Crystals that contain carbon: band gaps

This table gives calculated band gaps for 7 crystals that contain carbon. The method is mBJ, and the calculations were done in VASP 6.6.1. Relaxation of the structures was done earlier, using HSE06+D3. No calculation lies behind the mean atomic mass. It follows directly from the formula.

```
crystal   structure  band gap (eV)  mean atomic mass (u)
H4SeCN2        Pnma          4.328                  15.4
H5C9SClO        P-1          1.835                  11.6
SnH9C3Cl     P2_1/m          6.587                  14.2
CS2          rutile          3.851                  25.4
H4CSN2         Pnma          4.745                   9.5
CF4            C2/c         15.558                  17.6
ZnH6C2       P2_1/c          5.915                  10.6
```

The band gap ranges from 1.835 eV for H5C9SClO to 15.558 eV for CF4. The band gap does not follow the mean atomic mass in any consistent way here. Taken as a group, the 3 crystals that contain sulfur have a mean band gap of 3.477 eV. The remaining crystals have a mean of 8.097 eV.